**Calculated formation energy, maximum atomic spin moment and density of states near the Fermi level of crystals that contain silicon**

Calculations with PBEsol in VASP 6.6.1 gave the formation energy, maximum atomic spin moment and density of states near the Fermi level listed here for 7 crystals that contain silicon. Mean atomic masses come from the formulas, not from the calculations.

```
crystal   structure  formation energy (eV/atom)  max. spin moment of an atom (μB)  mean atomic mass (u)  DOS within 0.2 eV of the Fermi level (states/eV per atom)
Cr5AlSi4     P4/mmm                     -0.1100                               1.8                 39.93                                                        1.0
FeCuSi2      Pmn2_1                     -0.2664                               0.9                 43.89                                                        0.3
Fe2SiGe      Pmn2_1                     -0.2924                               1.4                 53.10                                                        0.8
Co6SiGe2        P-6                     -0.2334                               1.0                 58.55                                                        1.3
LaMn2Si2     I4/mmm                     -0.5720                               1.8                 60.99                                                        0.6
CoPdSiGe       P4mm                     -0.3626                               0.1                 66.52                                                        0.5
CeCoSi       P4/nmm                     -0.6695                               0.6                 75.71                                                        1.6
```

The highest formation energy in the table belongs to Cr5AlSi4, at -0.1100 eV/atom, and the lowest to CeCoSi, at -0.6695 eV/atom. Crystals with a higher mean atomic mass mostly have a lower formation energy. Co6SiGe2 and FeCuSi2 go against this tendency. The mean atomic mass of Co6SiGe2 is higher (58.55 u against 43.89 u), yet its formation energy is higher: -0.2334 eV/atom against -0.2664 eV/atom.